# A computational survey of maximum zone-centre phonon frequency without LO shift, minimum optical phonon frequency, volume per atom and density in crystals of space group R3 that contain phosphorus

The table gives the maximum zone-centre phonon frequency without LO shift, minimum optical phonon frequency, volume per atom and density of 8 crystals of space group R3 that contain phosphorus, all of which I computed at the PET-OMat-S level using UPET.

| crystal | max. phonon at Γ, no LO shift (cm⁻¹) | min. optical phonon at Γ (cm⁻¹) | volume per atom (Å³) | density (g/cm³) |
|---|---|---|---|---|
| B6PN5 | 1092 | 368.83 | 6.886 | 3.3 |
| Li2TaPO6 | 904 | 171.33 | 9.093 | 5.9 |
| Cr2BiPO6 | 796 | 113.08 | 12.816 | 5.7 |
| V3Al3P8 | 447 | 64.37 | 22.101 | 2.6 |
| TaNb5P6 | 416 | -83.07 | 19.559 | 5.9 |
| AlGa5Sb3P3 | 403 | 50.40 | 25.410 | 4.5 |
| TaWMoP3 | 393 | 145.66 | 15.011 | 10.2 |
| In7As6P | 288 | 56.46 | 29.178 | 5.2 |

In terms of minimum optical phonon frequency, B6PN5 (368.83 cm⁻¹) and TaNb5P6 (-83.07 cm⁻¹) mark the two ends of the set. I observe a tendency for the volume per atom to decrease as the minimum optical phonon frequency increases, with some exceptions. An exception is found for In7As6P and TaNb5P6: the minimum optical phonon frequency of In7As6P is higher (56.46 cm⁻¹ against -83.07 cm⁻¹), yet its volume per atom is larger (29.178 Å³ against 19.559 Å³).

In the phonon frequencies I list in this table, a negative value stands for an imaginary frequency, which indicates that the structure is not stable in this form.